# Calculated band gap and volume per atom for a set of crystals that contain sulfur

The following table summarizes calculated band gap and volume per atom for 12 crystals that contain sulfur. The calculations employed WC as implemented in Quantum ESPRESSO.

```
crystal            band gap (eV)  volume per atom (Å³)
YS (rock salt)              0.00                  20.5
HgS (rock salt)             0.00                  20.4
Cd3HgS4 (Pm-3m)             0.00                  20.0
ScS (rock salt)             0.00                  17.1
LaS (rock salt)             0.00                  24.6
ZrTiS4 (P-4m2)              0.19                  18.9
Zn3TeS2 (P3m1)              0.24                  22.0
Zr2SN2 (P-3m1)              0.53                  14.3
Sc2S3 (C2/m)                0.99                  20.7
ZnS (zinc blende)           2.02                  19.3
GeS2 (I-42d)                2.32                  23.4
HfSO (P2_13)                2.80                  15.1
```

Within this table, no clear relation between the band gap and the volume per atom is apparent.